For this exercise we calculated the volume per atom, band gap, lattice parameter b and lattice parameter c of 7 crystals of space group Pnc2 with PBE, using ABINIT 10.8.3, and collected the results in the table.

```
crystal  volume per atom (Å³)  band gap (eV)  b (Å)  c (Å)
SiGeO4                  8.626            3.1   4.23  5.228
TiGeO4                  9.952            2.4   4.51  5.431
HfGeO4                 10.824            3.2   4.81  5.468
GeSnO4                 10.874            1.1   4.61  5.619
TiSnO4                 11.497            2.8   4.70  5.754
HfTiO4                 11.533            3.1   4.78  5.723
ZrTiO4                 11.637            3.1   4.82  5.715
```

The volume per atom is largest for ZrTiO4, at 11.637 Å³, and smallest for SiGeO4, at 8.626 Å³. In most cases, the crystal with the larger lattice parameter c also has the larger volume per atom.

A counterexample is found in TiSnO4 and ZrTiO4: 5.754 Å against 5.715 Å in lattice parameter c, so TiSnO4 has the larger lattice parameter c, but 11.497 Å³ against 11.637 Å³ in volume per atom, so its volume per atom is smaller. Among the crystals that contain germanium, 4 in number, the volume per atom averages 10.069 Å³. The other crystals average 11.556 Å³. One should expect PBE to give volumes slightly above the measured ones. The densities are then slightly too low.